The table lists the formation energy and effective electron mass of 14 crystals of space group Cmc2_1, calculated with r2SCAN in GPAW 26.7.0.

```
crystal   formation energy (eV/atom)  electron mass (mₑ)
Zn2CdTe3                      −0.563                0.11
Cd3Se2S                       −0.773                0.11
Zn2CdSe3                      −0.816                0.12
Ag2GeS3                       −0.310                0.17
AlGa2As3                      −0.506                0.18
BaSrHgP2                      −1.022                0.18
Zn2CdS3                       −0.942                0.19
ScIn2N3                       −0.690                0.36
Al4CO4                        −2.496                0.40
Na2S3                         −0.824                0.51
Cs2Se3                        −0.998                0.53
Li2S3                         −0.825                0.63
Ti2N2O                        −2.012                0.93
ScTaO4                        −3.335                2.14
```

The table shows a tendency for the effective electron mass to decrease as the formation energy increases. Counter to this tendency, the effective electron mass of Na2S3 (0.51 mₑ) is larger than that of BaSrHgP2 (0.18 mₑ), even though the formation energy of Na2S3 is higher (−0.824 eV/atom vs −1.022 eV/atom). For the 3 crystals that contain oxygen, the mean effective electron mass comes to 1.16 mₑ. The remaining crystals average 0.28 mₑ. In the series Zn2CdS3 0.19 mₑ, Zn2CdSe3 0.12 mₑ, Zn2CdTe3 0.11 mₑ, one element moves down its group from entry to entry, and the effective electron mass decreases every time.